# Crystals that contain indium and their elastic constant C44 and minimum optical phonon frequency

In this section I turn to 18 crystals that contain indium. Their elastic constant C44 and minimum optical phonon frequency, as listed below, come from calculations with PET-OMat-S that I carried out in UPET 0.3.1.

| crystal | C44 (GPa) | min. optical phonon at Γ (cm⁻¹) |
|---|---|---|
| InPb3 (Fm-3m) | 15.89 | 44.0 |
| ScInB2O6 (R-3) | 65.60 | 171.0 |
| InCoNi (P3m1) | 22.00 | 93.4 |
| ScNbInC (P-6m2) | 57.34 | 56.3 |
| LaInAs (I4_1md) | 15.65 | 40.5 |
| Sc4Al2InN7 (R3m) | 106.22 | 79.6 |
| InB6Sb7 (R3m) | 1.27 | 22.5 |
| AlInB4N6 (P3m1) | 174.96 | 122.4 |
| Ga4InBi5 (R3m) | 14.74 | 17.7 |
| LuMgAl3In3 (P-4m2) | 13.58 | 63.1 |
| Ga2InBi3 (I-4m2) | 20.87 | 22.2 |
| InPd2Sn (P4/mmm) | 22.43 | 34.9 |
| Al2In3AsP4 (R3m) | 30.22 | 37.9 |
| InBPN (R3m) | 44.04 | 137.6 |
| AlInAg2Te4 (I-4) | 20.42 | 30.0 |
| InCo3NiCu3 (P-6m2) | 43.56 | 66.7 |
| Al2In3Sb4N (R3m) | 18.77 | 19.5 |
| ZrInFeAu (P4mm) | 31.31 | 75.1 |

A higher elastic constant C44 goes, in most cases, with a higher minimum optical phonon frequency. Consider Ga2InBi3 and LuMgAl3In3. The elastic constant C44 is 20.87 GPa for Ga2InBi3 and 13.58 GPa for LuMgAl3In3, so Ga2InBi3 has the higher elastic constant C44. Its minimum optical phonon frequency, however, is lower: 22.2 cm⁻¹, as against 63.1 cm⁻¹. Calculations of this kind do not show whether all of these crystals can be made, and some of them exist only on paper.